## Point defects in crystals that contain selenium compared by defect formation energy and maximum shift of a host atom

Below are defect formation energy and maximum shift of a host atom of 9 point defects in crystals that contain selenium. None of the values is measured. They were computed in SevenNet with SevenNet-l3i5.

| crystal | crystal structure | defect | defect formation energy (eV) | max. shift of a host atom (Å) |
|---|---|---|---|---|
| AlCuSe2 | I-42d | Al interstitial, cell of 33 atoms | 2.243 | 2.03 |
| NaLiAl2Se4 | C222_1 | F interstitial, cell of 33 atoms | -3.546 | 0.81 |
| Mg4TeSeS2 | P3m1 | Te-on-Se antisite, cell of 32 atoms | 0.969 | 0.15 |
| Pb2SeS | R-3m | Pb-on-Se antisite, cell of 52 atoms | 2.349 | 0.13 |
| Zn4TeSeS2 | Pm | S-on-Se antisite, cell of 32 atoms | -0.057 | 0.10 |
| WSeS | – | S vacancy, sheet, cell of 35 atoms | 2.590 | 0.09 |
| Be4CdSe2S3 | R3m | Se-on-S antisite (site 1 of 3), cell of 40 atoms | 0.414 | 0.07 |
| ZnGaAgSe3 | Cm | Zn-on-Ga antisite, cell of 36 atoms | 0.291 | 0.06 |
| Li2Se | Immm | Cu interstitial, +0.5% biaxial strain in the (110) plane, cell of 25 atoms | 1.814 | 0.02 |

In this set, the maximum shift of a host atom does not follow the defect formation energy in any clear way. The largest maximum shift of a host atom belongs to the Al interstitial in AlCuSe2, at 2.03 Å. The smallest belongs to the Cu interstitial in Li2Se, at 0.02 Å. The 5 crystals that contain sulfur have a mean maximum shift of a host atom of 0.11 Å. The others average 0.73 Å.

The defects are neutral. Their energies refer to atoms exchanged with the pure elements.